For each of 16 crystals that contain scandium, the table gives maximum atomic spin moment and formation energy. Values are results of PBE+U calculations carried out with VASP.

```
crystal               max. spin moment of an atom (μB)  formation energy (eV/atom)
Ba3ScNiO6 (R-3c)                                  1.51                      −2.790
ScMn2O4 (Imma)                                    4.56                      −2.696
ScV4Cu3O12 (C2/m)                                 1.34                      −2.127
Sr3ScFeO6 (R-3c)                                  4.23                      −3.022
Na2ScCoF7 (C2/m)                                  2.79                      −3.308
Ba2ScFeO5 (Imma)                                  4.09                      −2.993
LuSc2Mn3O9 (P6_3cm)                               3.82                      −3.032
ScV3CdO8 (Cmc2_1)                                 1.86                      −2.600
Ba5ScMn2O10 (I4/mmm)                              3.63                      −2.750
Sc2Cr4O9 (Pbam)                                   2.94                      −2.660
Ba3ScCoO6 (R-3c)                                  0.00                      −2.884
Sc2CrO5 (Cmc2_1)                                  2.14                      −3.195
Sr4Sc2Co2O9 (Fmmm)                                2.52                      −2.912
Gd4Sc5Ag5Ge8 (Immm)                               6.98                      −0.567
LiScMn2O4 (P4/nmm)                                4.51                      −2.309
Sr4Sc2Ni2O9 (Fmmm)                                1.60                      −2.797
```

Sorting the crystals by maximum atomic spin moment gives no systematic ordering of the formation energy. For the 3 crystals in the table that contain cobalt, the maximum atomic spin moment averages 1.77 μB. The remaining crystals average 3.32 μB.

Not all of these crystals are known to be obtainable, and calculations of this kind cannot settle this. Some exist only on paper.